Calculated with HSE06@PBE in GPAW 26.7.0, the minimum direct gaps of 7 crystals of space group R-3 that contain sulfur are summarized in the following table. Each structure had been relaxed with PBE before the present calculations. Unlike the other columns, the mean atomic mass is obtained from the formula rather than from the calculations.

| crystal | minimum direct gap (eV) | mean atomic mass (u) |
|---|---|---|
| Ba2TaBiS6 | 1.87 | 86 |
| CdHgC2S6 | 1.78 | 53 |
| AlGaS3 | 2.47 | 39 |
| Ba2TaSbS6 | 1.32 | 77 |
| GaInS3 | 1.28 | 56 |
| AlInS3 | 2.40 | 48 |
| ZnCdC2S6 | 2.04 | 39 |

At 2.47 eV, the minimum direct gap of AlGaS3 is the largest in the table. That of GaInS3, 1.28 eV, is the smallest. A larger minimum direct gap mostly goes together with a lower mean atomic mass. Exceptions do occur. Ba2TaBiS6 has a larger minimum direct gap than GaInS3 (1.87 eV against 1.28 eV), yet its mean atomic mass is higher (86 u against 56 u).